The distance to the site's neighbours, density of states near the Fermi level and change in volume per atom of 8 point defects in crystals that contain nitrogen were obtained from PBEsol calculations run in VASP, and the results are tabulated here.

| crystal | crystal structure | defect | mean distance to neighbours (Å) | DOS within 0.4 eV of the Fermi level (states/eV per atom) | change in volume (%) |
|---|---|---|---|---|---|
| HfAlN | Pmn2_1 | 12.5% C | 1.998 | 0.2 | 0.002 |
| Hf4Ti2C3N3 | C2/m | 11.1% B | 2.230 | 0.3 | 0.582 |
| Ta2NbN3 | P3 | 8.33% Sb | 2.307 | 0.1 | 2.188 |
| WN | WC type | P-doped, cell of 36 atoms | 2.327 | 0.5 | 2.573 |
| B3PN2 | P3m1 | 12.5% O | 1.950 | 0.1 | 2.730 |
| Ta3Nb3C2N | P3 | 25% S | 2.336 | 0.4 | 4.090 |
| Hf4N3 | I4/mmm | 25% Bi | 2.506 | 0.5 | 10.362 |
| Ta2Mo2CN3 | P3m1 | 25% Bi | 2.829 | 0.4 | 11.754 |

The distance to the site's neighbours ranged from 1.950 Å for B3PN2 with 12.5% O to 2.829 Å for Ta2Mo2CN3 with 25% Bi. Crystals with a larger change in volume per atom mostly had a larger distance to the site's neighbours as well.

The tendency did not hold for B3PN2 with 12.5% O and Hf4Ti2C3N3 with 11.1% B. B3PN2 with 12.5% O had a change in volume per atom of 2.730 % and a distance to the site's neighbours of 1.950 Å, while Hf4Ti2C3N3 with 11.1% B had 0.582 % and 2.230 Å, so the larger change in volume per atom came with the smaller distance to the site's neighbours. The 3 crystals that contain tantalum had a mean distance to the site's neighbours of 2.491 Å, the others one of 2.202 Å.